In this section we look at 14 crystals of two elements, whose volume per atom and minimum direct gap were calculated with PBE+D3(BJ) in VASP and are given in the table below. Only the mean atomic mass stands apart from the calculated values, because it is determined by the formula.

| crystal | structure | mean atomic mass (u) | volume per atom (Å³) | minimum direct gap (eV) |
|---|---|---|---|---|
| SnBr4 | I4/mmm | 87.67 | 31.822 | 0.626 |
| HfS2 | Pa-3 | 80.87 | 20.161 | 0.665 |
| Al2S3 | P-3m1 | 30.03 | 18.148 | 1.811 |
| BeCl2 | fluorite | 26.64 | 17.373 | 2.025 |
| PbF4 | I4/mmm | 56.64 | 15.372 | 2.072 |
| CaTe | rock salt | 83.84 | 31.157 | 2.553 |
| TiO2 | CdI2 type | 26.62 | 11.556 | 2.594 |
| CdCl2 | P4_2/nmc | 61.10 | 25.415 | 2.649 |
| Ta2O5 | Cmcm | 63.13 | 14.191 | 3.234 |
| SnF4 | I4/mmm | 38.94 | 13.805 | 3.307 |
| As2O3 | Fdd2 | 39.57 | 17.079 | 3.414 |
| BP | zinc blende | 20.89 | 11.431 | 3.433 |
| ZrCl4 | P2/c | 46.60 | 27.555 | 3.612 |
| SiO2 | P3_121 | 20.03 | 12.658 | 6.098 |

The volume per atom ranges from 11.431 Å³ for BP up to 31.822 Å³ for SnBr4. The table suggests that the mean atomic mass generally follows the volume per atom: crystals whose volume per atom is larger mostly have a mean atomic mass that is higher too. The tendency does not hold for Al2S3 and Ta2O5. With a larger volume per atom (18.148 Å³ against 14.191 Å³), Al2S3 still has a lower mean atomic mass (30.03 u against 63.13 u).